For this exercise, the minimum optical phonon frequency and volume per atom of 7 crystals that contain tantalum were calculated with PET-OMAD-S, using UPET, and collected in the table below. Only the mean atomic mass was independent of the calculations, being fixed by the formula of each crystal.

| crystal | min. optical phonon at Γ (cm⁻¹) | mean atomic mass (u) | volume per atom (Å³) |
|---|---|---|---|
| TaRh2Ir (P4/mmm) | 126 | 144.7 | 14.338 |
| TiTaNb2 (Heusler) | 121 | 103.7 | 17.236 |
| ZrTaW (Imma) | 96 | 152.0 | 18.534 |
| Ta3Nb3Al2 (R32) | 85 | 109.4 | 17.059 |
| Ta2Nb3C5 (R-3m) | 75 | 70.1 | 10.998 |
| TaNbV2O10 (Pm) | 11 | 38.3 | 12.882 |
| TaRu3C4 (Cmmm) | -209 | 66.5 | 9.985 |

At one end of the range stood TaRh2Ir, with a minimum optical phonon frequency of 126 cm⁻¹, the highest minimum optical phonon frequency in the table. At the other end stood TaRu3C4, with -209 cm⁻¹. When the crystals were compared by minimum optical phonon frequency and by mean atomic mass, a higher minimum optical phonon frequency was mostly matched by a higher mean atomic mass. This did not hold for TaRh2Ir and ZrTaW. Although the minimum optical phonon frequency was higher for TaRh2Ir (126 cm⁻¹) than for ZrTaW (96 cm⁻¹), the mean atomic mass of TaRh2Ir (144.7 u) was lower than that of ZrTaW (152.0 u). Where the table listed a negative phonon frequency, that frequency was in fact imaginary, and so the structure was not stable in the form that was computed.